# Worked example on point defects in crystals that contain oxygen: maximum gap near the Fermi level and change in volume per atom

In the table, 9 point defects in crystals that contain oxygen appear with their maximum gap near the Fermi level and change in volume per atom. Each value was calculated with PBEsol in VASP.

| crystal | crystal structure | defect | max. gap near the Fermi level (eV) | change in volume (%) |
|---|---|---|---|---|
| ZrO2 | I4_1/amd | Y-doped, cell of 30 atoms | 4.0 | 2.01 |
| Ba2ZnGe2O7 | P-42_1m | Ga-doped, cell of 24 atoms | 3.2 | 0.30 |
| HfTiO4 | P2_1/m | 12.5% F | 3.0 | −1.37 |
| Sr2HfTiO6 | I4/m | Ga-doped, cell of 40 atoms | 2.8 | 0.34 |
| AlGa3O6 | Cm | Sc-doped, cell of 30 atoms | 2.8 | 1.29 |
| Ba2ZrTiO6 | Fm-3m | La-doped, cell of 40 atoms | 2.6 | −0.59 |
| BaTiO3 | Amm2 | K-doped, cell of 30 atoms | 2.1 | −0.78 |
| Ga2O3 | R-3c | 12.5% Cd | 2.0 | 4.41 |
| HfTi3O8 | Cm | 12.5% N | 0.7 | 1.57 |

The maximum gap near the Fermi level did not follow the change in volume per atom in any clear way here. We split the table into the 5 crystals that contain titanium and the others. The mean change in volume per atom was −0.17 % for the first group and 2.00 % for the second.